Using PBE within VASP 6.6.1, we calculated the maximum shift of a host atom, outward shift of the neighbours, defect formation energy and density of states near the Fermi level of 11 point defects in crystals that contain nickel. The results are collected in the table.

```
crystal,crystal structure,defect,max. shift of a host atom (Å),mean outward shift of neighbours (Å),defect formation energy (eV),DOS within 0.4 eV of the Fermi level (states/eV per atom)
Ni2Pd,CdI2 type,"Pd vacancy, cell of 26 atoms",0.062,-0.04,1.18,1.528
FeNi,R-3m,"Fe vacancy, cell of 31 atoms",0.048,-0.04,1.73,1.113
SrNi2As2,I4/mmm,"As vacancy, +1.2% biaxial strain in the (001) plane, cell of 24 atoms",0.572,0.56,1.74,0.581
Ni2P,P-62m,"P-on-Ni antisite (11-fold site), cell of 27 atoms",0.320,0.04,1.68,0.560
AlNiCu,P3m1,"Al-on-Ni antisite, cell of 27 atoms",0.106,0.02,-0.46,0.532
FeNiSi4,R-3m,"Si vacancy (4-fold site), cell of 23 atoms",0.137,0.01,2.08,0.511
Al2NiAgRu,I4mm,"Ni-on-Ru antisite, cell of 25 atoms",0.090,-0.02,-0.41,0.441
Al4Ni,R-3m,"Al vacancy (3-fold site), cell of 34 atoms",0.053,0.04,1.49,0.433
NiAs2,Pa-3,"Ni vacancy, cell of 23 atoms",0.075,-0.03,1.99,0.432
NiSi,P2_13,"Si-on-Ni antisite, cell of 32 atoms",0.162,0.04,2.57,0.401
LaNiBN,P4/nmm,"La vacancy, cell of 31 atoms",0.211,0.02,3.69,0.367
```

The maximum shift of a host atom generally follows the outward shift of the neighbours, being larger in crystals whose outward shift of the neighbours is larger. A counterexample is given by the Al vacancy in Al4Ni and the Si vacancy in FeNiSi4. With an outward shift of the neighbours of 0.04 Å, the Al vacancy in Al4Ni exceeds the Si vacancy in FeNiSi4 (0.01 Å) in this respect, but its maximum shift of a host atom, 0.053 Å, is smaller than the 0.137 Å found for the Si vacancy in FeNiSi4.

Defect energies are reported for neutral defects, with atoms exchanged against the pure elements.